**Crystals of space group I-42d: mean nearest-neighbour distance, minimum optical phonon frequency, maximum zone-centre phonon frequency without LO shift and density**

Values of mean nearest-neighbour distance, minimum optical phonon frequency, maximum zone-centre phonon frequency without LO shift and density are given for 15 crystals of space group I-42d. All were obtained from SevenNet-0 calculations performed with SevenNet 0.13.0.

```
crystal,mean nearest-neighbour distance (Å),min. optical phonon at Γ (cm⁻¹),"max. phonon at Γ, no LO shift (cm⁻¹)",density (g/cm³)
B2PN,1.6986,326,904.00,3.288
Si2PbN4,1.8201,94,807.62,6.208
AlCuO2,1.8788,-65,733.91,4.455
MgGeN2,1.9423,233,699.88,4.298
ZnBeS2,2.1836,105,525.51,3.359
ZnSnO2,2.1093,-187,471.12,5.618
MgGeP2,2.4093,103,332.40,2.915
LiGaS2,2.3403,107,324.58,2.857
ZnGeP2,2.3662,90,306.73,4.048
Al2GeSe,2.4802,77,305.28,3.585
MnCdS2,2.4654,65,277.32,4.012
GaCuSe2,2.4390,52,217.45,5.346
MnCdSe2,2.5933,50,210.23,4.854
Sn3Sb,3.0802,24,109.50,6.830
Sn3Bi,3.1134,19,102.86,7.760
```

- Sn3Bi has the highest density in the table, 7.760 g/cm³. The lowest value, 2.857 g/cm³, belongs to LiGaS2.
- Where the density is higher, the minimum optical phonon frequency is mostly lower.
- Si2PbN4 departs from this tendency: its density is higher than that of AlCuO2 (6.208 g/cm³ against 4.455 g/cm³), yet its minimum optical phonon frequency is higher (94 cm⁻¹ against -65 cm⁻¹).
- For the 3 crystals that contain tin, the density averages 6.736 g/cm³. The remaining crystals average 4.102 g/cm³.

Where a phonon frequency in the table is negative, the frequency is imaginary. This signifies that the structure is not stable in the form shown.